## Point defects in crystals that contain tellurium: distance to the site's neighbours, change in volume per atom and maximum gap near the Fermi level

These are calculated values, not measured ones: distance to the site's neighbours, change in volume per atom and maximum gap near the Fermi level for 9 point defects in crystals that contain tellurium, computed with PBE using VASP.

| crystal | crystal structure | defect | mean distance to neighbours (Å) | change in volume (%) | max. gap near the Fermi level (eV) |
|---|---|---|---|---|---|
| Li2ZrTeO6 | R3 | 12.5% Pb | 2.37 | 6.37 | 1.39 |
| Zn2TeSe | R3m | In-doped, cell of 28 atoms | 2.78 | 3.06 | 0.43 |
| AlGaAg2Te4 | I-4 | Si-doped, cell of 32 atoms | 2.62 | 0.52 | 0.33 |
| Cd4Te3Se | P-43m | Cl-doped, cell of 32 atoms | 2.91 | 0.42 | 0.41 |
| CdPbTeSe | R3m | Br-doped, cell of 28 atoms | 3.25 | 0.27 | 0.33 |
| Ni3TeO6 | R3 | Li-doped, cell of 40 atoms | 2.17 | −0.70 | 0.47 |
| MgZnCd2Te4 | I-4 | Au-doped, cell of 32 atoms | 2.78 | −1.00 | 0.87 |
| InTlTe2 | I4/mcm | Hg-doped, cell of 32 atoms | 3.62 | −1.03 | 0.32 |
| Zn4Te3S | P-43m | 25% Cu | 2.53 | −3.74 | 0.92 |

There is a tendency for the maximum gap near the Fermi level to be smaller where the distance to the site's neighbours is larger. The trend breaks for Zn4Te3S with 25% Cu and Li-doped Ni3TeO6. Although Zn4Te3S with 25% Cu has the larger distance to the site's neighbours of the two (2.53 Å and 2.17 Å), its maximum gap near the Fermi level is larger, at 0.92 eV against 0.47 eV. The extremes of the distance to the site's neighbours are Hg-doped InTlTe2 at 3.62 Å and Li-doped Ni3TeO6 at 2.17 Å.